## Comparison of point defects in crystals that contain nitrogen by maximum shift of a host atom, maximum gap near the Fermi level and defect formation energy

We calculate maximum shift of a host atom, maximum gap near the Fermi level and defect formation energy for 12 point defects in crystals that contain nitrogen with PBE, using the unnamed plane-wave code, and list them below.

| crystal | crystal structure | defect | max. shift of a host atom (Å) | max. gap near the Fermi level (eV) | defect formation energy (eV) |
|---|---|---|---|---|---|
| Sc3InN4 | C2/m | N vacancy (next to 6 Sc), cell of 31 atoms | 0.1 | 0.6 | 3.639 |
| GaInN2 | Cm | N vacancy (site 6 of 6), cell of 35 atoms | 0.3 | 1.2 | 1.732 |
| Si9Ge3N16 | P1 | N vacancy (site 5 of 16), cell of 27 atoms | 0.1 | 1.5 | 4.168 |
| AlN | wurtzite | N vacancy, cell of 35 atoms | 0.0 | 2.7 | 3.096 |
| GaAlN2 | Cm | Ga interstitial, cell of 49 atoms | 0.9 | 1.2 | 8.754 |
| Sc7InN8 | C2/m | Li interstitial, cell of 33 atoms | 0.3 | 0.6 | 2.600 |
| AlGa3In2N6 | P3m1 | Al-on-In antisite (site 2 of 2), cell of 36 atoms | 0.2 | 0.6 | −3.428 |
| YSc2Al2InN6 | P1 | Y-on-Sc antisite (site 2 of 2), cell of 36 atoms | 0.1 | 2.5 | 0.466 |
| Y2Al2GaInN6 | P1 | In-on-Y antisite (site 1 of 2), cell of 36 atoms | 0.1 | 1.9 | 3.088 |
| Si2GeN4 | I-42d | Si-on-Ge antisite, cell of 28 atoms | 0.1 | 3.1 | −2.268 |
| GaIn3N4 | P-43m | In interstitial, cell of 33 atoms | 2.2 | 0.4 | 5.627 |
| InAlN2 | P3m1 | N vacancy (next to 3 Al and 1 In), +1.5% biaxial strain in the (0001) plane, cell of 35 atoms | 0.4 | 1.4 | 3.259 |

Of all entries, the In interstitial in GaIn3N4 shows the smallest maximum gap near the Fermi level, 0.4 eV, and the Si-on-Ge antisite in Si2GeN4 the largest maximum gap near the Fermi level, 3.1 eV. Sorting by maximum gap near the Fermi level roughly reverses the order by maximum shift of a host atom: the larger the maximum gap near the Fermi level, the smaller the maximum shift of a host atom, on the whole. Exceptions exist, among them the N vacancy in InAlN2 and the N vacancy in Sc3InN4. The maximum gap near the Fermi level of the N vacancy in InAlN2 is larger (1.4 eV versus 0.6 eV), while its maximum shift of a host atom is larger (0.4 Å versus 0.1 Å). Compare also the Ga interstitial in GaAlN2 with the Li interstitial in Sc7InN8: the larger maximum gap near the Fermi level belongs to the Ga interstitial in GaAlN2 at 1.2 eV, against 0.6 eV for the Li interstitial in Sc7InN8, yet the Ga interstitial in GaAlN2 has the larger maximum shift of a host atom, 0.9 Å against 0.3 Å. The 8 crystals that contain indium have a mean maximum gap near the Fermi level of 1.1 eV, the rest 2.1 eV. The energies describe neutral defects, with atoms exchanged against the pure elements.